## A survey of density and volume per atom in crystals of space group I4/mmm

For 16 crystals of space group I4/mmm, the density and volume per atom were calculated with PET-MAD-S 1.6, using UPET. The results are collected in the table that follows. The mean atomic mass in the table is not a result of the calculations. It follows directly from the chemical formula.

```
crystal      density (g/cm³)  mean atomic mass (u)  volume per atom (Å³)
Ca4As2O                3.428                  46.6                  22.6
CaAg3                  7.423                  90.9                  20.3
SrSe2                  4.459                  81.9                  30.5
CaMg2Sn2S5             3.684                  48.6                  21.9
Pt2Rh                 18.390                 164.4                  14.8
InAu8Pd4Bi3           14.967                 171.4                  19.0
HfNb2N3               10.045                  67.7                  11.2
Ca2GeO4                4.397                  31.0                  11.7
Pb3SeS2                7.644                 127.4                  27.7
RbAgO                  4.765                  69.8                  24.3
Al2Mo                  5.510                  50.0                  15.1
LaFe2P2                6.477                  62.5                  16.0
Ge2SnS3                4.580                  60.0                  21.8
NiCu2                  9.322                  61.9                  11.0
BaRh2Ge2               7.486                  97.7                  21.7
TaGa3                 10.480                  97.5                  15.5
```

There is a general tendency for the density to be higher where the mean atomic mass is higher. The trend fails for SrSe2 against NiCu2: SrSe2 leads in mean atomic mass (81.9 u against 61.9 u), but its density is lower (4.459 g/cm³ against 9.322 g/cm³). It may seem surprising that SrSe2 is less dense than NiCu2 despite having heavier atoms. The explanation lies in how much space those atoms occupy: 30.5 Å³ per atom for SrSe2, against 11.0 Å³ for NiCu2. The spread in density is bounded by Ca4As2O, at 3.428 g/cm³, and Pt2Rh, at 18.390 g/cm³. Those 3 crystals that contain oxygen average 4.197 g/cm³ in density, while the remaining ones average 8.497 g/cm³.